Point defects in crystals that contain oxygen and their calculated maximum gap near the Fermi level and maximum atomic spin moment

For 13 point defects in crystals that contain oxygen, the maximum gap near the Fermi level and maximum atomic spin moment were obtained from HSEsol calculations in the unnamed plane-wave code and are collected in the following table. Prior to these calculations, all structures were relaxed at the PBE level.

| crystal | crystal structure | defect | max. gap near the Fermi level (eV) | max. spin moment of an atom (μB) |
|---|---|---|---|---|
| NaLiTaNbO6 | R3 | Ni-doped, cell of 40 atoms | 4.2 | 1.60 |
| SiO2 | I-42d | N-doped, cell of 24 atoms | 3.6 | 0.55 |
| SrMn2O4 | I4_1/a | Sr vacancy, cell of 27 atoms | 2.3 | 3.20 |
| MgTiO3 | R-3 | Sb-doped, cell of 40 atoms | 2.5 | 0.13 |
| ZrHf3O8 | P1 | P-doped, cell of 24 atoms | 1.8 | 0.39 |
| Mg2TiO4 | spinel | Mg-on-Ti antisite, cell of 28 atoms | 4.1 | 0.42 |
| MnAl2O4 | spinel | Ga-doped, cell of 28 atoms | 4.1 | 4.03 |
| HfCdO3 | Cm | Hf vacancy (7-fold site), cell of 29 atoms | 1.7 | 0.62 |
| HfTiO4 | C2/m | Hf vacancy, cell of 35 atoms | 2.2 | 0.49 |
| Na2FeO4 | Cmcm | O vacancy (4-fold site), cell of 27 atoms | 2.0 | 1.62 |
| SrFe2P4O14 | P-1 | Ge-doped, cell of 42 atoms | 2.5 | 4.09 |
| MgHfSi2O7 | C2 | B-doped, cell of 33 atoms | 4.3 | 0.49 |
| BaSrTi2O6 | P4mm | Ti vacancy (6-fold site), cell of 29 atoms | 1.1 | 0.57 |

Of all entries, B-doped MgHfSi2O7 shows the largest maximum gap near the Fermi level (4.3 eV) and the Ti vacancy in BaSrTi2O6 the smallest (1.1 eV). When the maximum gap near the Fermi level is compared with the maximum atomic spin moment, no clear pattern emerges. Averaged over the 3 crystals that contain magnesium, the maximum gap near the Fermi level is 3.6 eV. For the rest of the table, the average is 2.5 eV. The maximum atomic spin moment of Ni-doped NaLiTaNbO6 and the O vacancy in Na2FeO4 is almost the same (1.60 μB and 1.62 μB), but their maximum gap near the Fermi level differs clearly (4.2 eV and 2.0 eV).